The table below lists the maximum atomic spin moment and maximum gap near the Fermi level of 8 point defects in crystals that contain magnesium, calculated with mBJ in VASP. The crystal structures used in these calculations had previously been relaxed with LDA.

```
crystal    crystal structure                                      defect  max. spin moment of an atom (μB)  max. gap near the Fermi level (eV)
KMgSb                 P4/nmm            H interstitial, cell of 25 atoms                               0.2                               1.498
Mg2NbAlO6                 R3                  Ge-doped, cell of 40 atoms                               0.3                               4.209
Mg2ZnO3                 P2/m  Mg vacancy (site 1 of 3), cell of 23 atoms                               0.3                               4.261
Mg2Zn3O5                  Cm                  Ag-doped, cell of 30 atoms                               0.4                               2.473
Mg7ZnO8                 Cmmm  Mg vacancy (site 3 of 3), cell of 31 atoms                               0.4                               5.066
Mg4Se3S                  R3m  Mg vacancy (site 2 of 4), cell of 31 atoms                               0.4                               2.828
Mg2TiGeO6                 R3           Ti interstitial, cell of 41 atoms                               0.6                               2.564
Mg3Zn5O8                Amm2                                      20% Ni                               1.8                               1.908
```

The largest maximum atomic spin moment in the table belongs to Mg3Zn5O8 with 20% Ni (1.8 μB), the smallest to the H interstitial in KMgSb (0.2 μB). For the crystals listed, the maximum atomic spin moment gives no reliable indication of the maximum gap near the Fermi level.